## Band gaps of crystals that contain yttrium

For 13 crystals that contain yttrium I computed the band gaps with HSE06. The calculations were carried out in the unnamed code, and the table summarizes the results. All calculations start from structures that I relaxed previously with PBE. The mean atomic mass is given for reference and comes from the chemical formula, not from any calculation.

\begin{tabular}{lrr}
\hline
crystal & mean atomic mass (u) & band gap (eV) \\
\hline
YCd4SbS2O2 (P4/mmm) & 75.6 & 0.0 \\
LaY4N5 (R-3m) & 56.5 & 1.0 \\
Y2ScInN4 (I-4m2) & 49.2 & 1.8 \\
YClO (P4/nmm) & 46.8 & 6.5 \\
YCuO2 (R-3m) & 46.1 & 4.0 \\
LuYTi2O6 (P4/mmm) & 45.6 & 0.0 \\
YAl2BiO6 (R32) & 44.8 & 3.7 \\
LuYAl2O6 (Pmma) & 41.4 & 6.2 \\
Y2ScAlN4 (R-3m) & 38.2 & 1.3 \\
LaYAl2O6 (P4/mmm) & 37.8 & 4.6 \\
YHO (Fddd) & 35.3 & 3.4 \\
YSc5N6 (C2/m) & 33.1 & 1.0 \\
YAl5N6 (C2/m) & 25.7 & 3.1 \\
\hline
\end{tabular}

I see no systematic connection between the mean atomic mass and the band gap in these data. The 8 crystals that contain oxygen have a mean band gap of 3.5 eV, compared with 1.6 eV for the remaining ones.

The calculations do not indicate which of these crystals can be synthesized, and some of them are purely hypothetical.